### Computed formation energy, lattice parameter a and density for a set of crystals with the zinc-blende structure

For 13 crystals with the zinc-blende structure, the formation energy, lattice parameter a and density were calculated with r2SCAN, using VASP, and are listed below. The mean atomic mass is taken from the formula, not calculated.

| crystal | formation energy (eV/atom) | a (Å) | density (g/cm³) | mean atomic mass (u) |
|---|---|---|---|---|
| SiC | -0.362 | 4.36 | 3.2 | 20 |
| LiO | -0.773 | 4.37 | 1.8 | 11 |
| CuO | -0.559 | 4.47 | 5.9 | 40 |
| CuS | -0.286 | 5.16 | 4.6 | 48 |
| HgO | -0.226 | 5.24 | 10.0 | 108 |
| CuSe | -0.192 | 5.44 | 5.9 | 71 |
| GaSi | 0.324 | 5.60 | 3.7 | 49 |
| PdSe | -0.121 | 5.65 | 6.8 | 93 |
| CuTe | -0.064 | 5.84 | 6.4 | 96 |
| GeS | 0.161 | 6.04 | 3.1 | 52 |
| YS | -1.849 | 6.11 | 3.5 | 60 |
| SnAs | 0.146 | 6.38 | 5.0 | 97 |
| HgTe | -0.194 | 6.58 | 7.7 | 164 |

Of all entries, HgTe has the largest lattice parameter a (6.58 Å) and SiC the smallest lattice parameter a (4.36 Å). As a tendency, the crystals with the higher mean atomic masses also have the larger lattice parameters a. HgO and GeS depart from this tendency. The mean atomic mass of HgO is higher (108 u against 52 u), but its lattice parameter a is smaller (5.24 Å against 6.04 Å). A mean lattice parameter a of 4.69 Å is found for the 3 crystals that contain oxygen, compared with 5.72 Å for the rest. Replacing one element by the next one down its group gives the series CuO 4.47 Å, CuS 5.16 Å, CuSe 5.44 Å, CuTe 5.84 Å. The lattice parameter a increases at each step.